### Mean nearest-neighbour distance and elastic constant C44 for a set of crystals that contain gadolinium

In the table below are the mean nearest-neighbour distance and elastic constant C44 of 12 crystals that contain gadolinium. These values were not taken from elsewhere but calculated by us with SevenNet-0 in SevenNet 0.13.0.

| crystal | structure | mean nearest-neighbour distance (Å) | C44 (GPa) |
|---|---|---|---|
| GdYN2 | P4/mmm | 2.479 | 84.8 |
| Ce2GdO3 | P-3m1 | 2.467 | 79.2 |
| LaGdO3 | P3m1 | 2.367 | 53.0 |
| GdScTe2 | R-3m | 2.977 | 44.2 |
| LaGdAs2O8 | I-4m2 | 1.840 | 39.7 |
| SrGdCu10 | P6/mmm | 2.587 | 34.8 |
| Gd3TiC | Pm-3m | 2.711 | 23.3 |
| GdCu | CsCl type | 3.039 | 21.6 |
| GdAg | CsCl type | 3.189 | 17.1 |
| GdPtBi | P4_2/mmc | 2.970 | 17.0 |
| NaGdSeS | R3m | 2.871 | 16.9 |
| Gd2AuSb4 | P-4m2 | 2.982 | 10.1 |

- The highest elastic constant C44 in the table belongs to GdYN2 (84.8 GPa), and the lowest to Gd2AuSb4 (10.1 GPa).
- In most cases, the crystals whose elastic constant C44 is higher are those whose mean nearest-neighbour distance is smaller.
- Against this trend, GdYN2 combines a higher elastic constant C44 than LaGdAs2O8 (84.8 GPa versus 39.7 GPa) with a mean nearest-neighbour distance that is larger (2.479 Å versus 1.840 Å).
- A further exception appears in the comparison of GdScTe2 with Gd3TiC, where the higher elastic constant C44 belongs to GdScTe2 (44.2 GPa as opposed to 23.3 GPa) even though the mean nearest-neighbour distance of GdScTe2, 2.977 Å, is larger than that of Gd3TiC, 2.711 Å.
- For the rest of the table the mean elastic constant C44 is 30.0 GPa, whereas for the 3 crystals that contain oxygen it is 57.3 GPa.